### Results for crystals of space group Amm2: maximum zone-centre phonon frequency without LO shift, minimum optical phonon frequency and lattice parameter c

Listed here are maximum zone-centre phonon frequency without LO shift, minimum optical phonon frequency and lattice parameter c for 11 crystals of space group Amm2. They were obtained from calculations with LAMMPS 22 Jul 2025 at the Stillinger-Weber level. Mean atomic masses in the table are derived from the formulae, not from the calculations.

| crystal | max. phonon at Γ, no LO shift (cm⁻¹) | mean atomic mass (u) | min. optical phonon at Γ (cm⁻¹) | c (Å) |
|---|---|---|---|---|
| ZnHg3Te4 | 253.8 | 147 | 40 | 12.77 |
| Cd7HgTe2Se6 | 249.0 | 107 | 53 | 12.34 |
| Hg4TeSe2S | 323.9 | 140 | 43 | 12.24 |
| ZnHg3TeSe2S | 392.7 | 123 | 44 | 12.08 |
| ZnHg3Se4 | 299.2 | 123 | 48 | 12.00 |
| CdHg3SeS3 | 350.6 | 111 | 58 | 11.82 |
| Zn2Cd2TeSeS2 | 420.0 | 78 | 75 | 11.73 |
| Zn7HgTe2Se6 | 321.9 | 87 | 51 | 11.72 |
| ZnHg3S4 | 416.3 | 99 | 54 | 11.52 |
| Zn4TeSe2S | 413.5 | 72 | 79 | 11.48 |
| Zn3CdSeS3 | 449.1 | 60 | 89 | 11.23 |

In this table the lattice parameter c is largest for ZnHg3Te4 and smallest for Zn3CdSeS3, with values of 12.77 Å and 11.23 Å. A larger lattice parameter c mostly goes with a higher mean atomic mass in this set. A counterexample is Cd7HgTe2Se6 against ZnHg3Se4: its lattice parameter c is larger (12.34 Å against 12.00 Å), but its mean atomic mass of 107 u is lower than the 123 u of ZnHg3Se4.

The results say nothing about whether every crystal listed can be produced. Some of them exist only on paper.